For 12 point defects in crystals that contain selenium, we calculated the maximum shift of a host atom and defect formation energy with PET-OMAD-S+D3(BJ) in UPET, and the results are listed in the table.

| crystal | crystal structure | defect | max. shift of a host atom (Å) | defect formation energy (eV) |
|---|---|---|---|---|
| WMoSe4 | P-3m1 | Se-on-W antisite, cell of 36 atoms | 0.15 | 4.33 |
| MoTeSe | P-6m2 | Se-on-Mo antisite (next to 6 Se), cell of 24 atoms | 0.17 | 4.05 |
| WMoSe2S2 | P3m1 | Se vacancy (next to 3 W), cell of 23 atoms | 0.04 | 3.20 |
| Sn2SeS3 | Cm | Sn vacancy (next to 5 S and 1 Se), +0.75% biaxial strain in the (100) plane, cell of 35 atoms | 0.99 | 3.20 |
| ZnCd3HgSe5 | Cm | Zn vacancy, cell of 39 atoms | 0.41 | 2.75 |
| In4Se3S | P3m1 | S vacancy, cell of 31 atoms | 0.30 | 2.72 |
| Al2GaInSe6 | R3 | Se vacancy (site 1 of 2), cell of 29 atoms | 1.33 | 2.35 |
| Ba3In2SeO5 | P4/mmm | Cu interstitial, cell of 34 atoms | 0.59 | 1.59 |
| Sb4Te3Se3 | Cm | Sb vacancy (site 1 of 4), cell of 29 atoms | 0.26 | 1.25 |
| Sb4Te5Se | P1 | Sb vacancy (site 1 of 4), cell of 29 atoms | 0.25 | 1.21 |
| WMo3Se4S4 | P3m1 | Se-on-S antisite (site 2 of 4), cell of 36 atoms | 0.05 | 0.65 |
| Zn2SeS | P-4m2 | Li interstitial, +2% biaxial strain in the (001) plane, cell of 33 atoms | 0.17 | -0.49 |

The defect formation energy and the maximum shift of a host atom of these crystals do not follow each other in any clear way. The maximum shift of a host atom runs from 0.04 Å for the Se vacancy in WMoSe2S2 up to 1.33 Å for the Se vacancy in Al2GaInSe6. We consider only neutral defects, with energies given for exchange of atoms with the pure elements.